# Calculated formation energy, minimum direct gap and effective electron mass for crystals that contain tin

The values of formation energy, minimum direct gap and effective electron mass shown here for 9 crystals that contain tin come from r2SCAN calculations carried out in VASP. The mean atomic mass is not a calculated result. It follows directly from the chemical formula.

```
crystal     structure  formation energy (eV/atom)  mean atomic mass (u)  minimum direct gap (eV)  electron mass (mₑ)
Si5Sn3             Pm                       0.136                  62.1                      0.5                 0.2
SiSnPb2As4        I-4                       0.008                 107.6                      0.5                 0.5
Sn2TeS3            C2                      -0.344                  76.9                      1.9                 0.4
ZnSnO2          I-42d                      -1.174                  54.0                      0.3                 0.4
GeSnO4         P2_1/c                      -1.848                  42.6                      1.8                 0.2
WSnO5              Cm                      -1.960                  54.6                      2.6                 1.7
SnSiO4           Pnc2                      -2.268                  35.1                      3.4                 0.3
Zn3Al2SnO8         Cm                      -2.289                  35.5                      2.4                 0.3
KLaZrSnO6         I-4                      -2.967                  48.4                      4.5                 0.9
```

On the whole, crystals with a higher formation energy have a smaller minimum direct gap, though the trend is not strict. Comparing Si5Sn3 and ZnSnO2 shows an exception. The formation energy is higher for Si5Sn3 (0.136 eV/atom) than for ZnSnO2 (-1.174 eV/atom). The minimum direct gap, however, is larger for Si5Sn3 (0.5 eV) than for ZnSnO2 (0.3 eV).